Films that contain molybdenum and their calculated density of states near the Fermi level and work function

Listed in this table are 11 films that contain molybdenum, together with their density of states near the Fermi level and work function. All values were calculated with PBEsol using VASP.

<table>
<tr><th>crystal</th><th>crystal structure</th><th>film</th><th>DOS within 0.2 eV of the Fermi level (states/eV per atom)</th><th>work function (eV)</th></tr>
<tr><td>VMoN2(11-20)</td><td>P-6m2</td><td>5.6 Å</td><td>0.604</td><td>3.975</td></tr>
<tr><td>TaWMo(100)</td><td>I4mm</td><td>4.8 Å</td><td>1.198</td><td>3.890</td></tr>
<tr><td>CrMoSn4(0001)</td><td>–</td><td>10 Å, Mo at the surface</td><td>0.758</td><td>4.319</td></tr>
<tr><td>TiMo5(100)</td><td>P2/m</td><td>8.2 Å</td><td>0.955</td><td>3.927</td></tr>
<tr><td>W2MoSi6(001)</td><td>Fmmm</td><td>20.4 Å</td><td>0.306</td><td>4.367</td></tr>
<tr><td>MoB4(110)</td><td>Immm</td><td>12.6 Å</td><td>0.205</td><td>5.148</td></tr>
<tr><td>MoCS(010)</td><td>Cmc2_1</td><td>5.0 Å</td><td>0.304</td><td>4.647</td></tr>
<tr><td>Ta3Co2Mo(110)</td><td>Fmm2</td><td>6.4 Å</td><td>1.163</td><td>4.485</td></tr>
<tr><td>K2MoCl6(111)</td><td>Fm-3m</td><td>5.6 Å</td><td>0.653</td><td>5.113</td></tr>
<tr><td>WMoSi4(100)</td><td>C2/m</td><td>8.1 Å</td><td>0.533</td><td>4.612</td></tr>
<tr><td>Nb2WMo2(110)</td><td>C2/m</td><td>12.7 Å</td><td>0.779</td><td>4.249</td></tr>
</table>

- Taken as a whole, the table shows a lower density of states near the Fermi level for crystals whose work function is larger.
- Compare Ta3Co2Mo(110) and VMoN2(11-20): the work function is larger for Ta3Co2Mo(110) (4.485 eV against 3.975 eV), whereas the density of states near the Fermi level of Ta3Co2Mo(110) is higher (1.163 states/eV per atom against 0.604 states/eV per atom). This does not follow the tendency.
- Although the work function of CrMoSn4(0001) (4.319 eV) is close to that of W2MoSi6(001) (4.367 eV), their densities of states near the Fermi level differ markedly: 0.758 states/eV per atom against 0.306 states/eV per atom.
- Of the crystals in the table, TaWMo(100) has the highest density of states near the Fermi level, at 1.198 states/eV per atom, and MoB4(110) the lowest, at 0.205 states/eV per atom.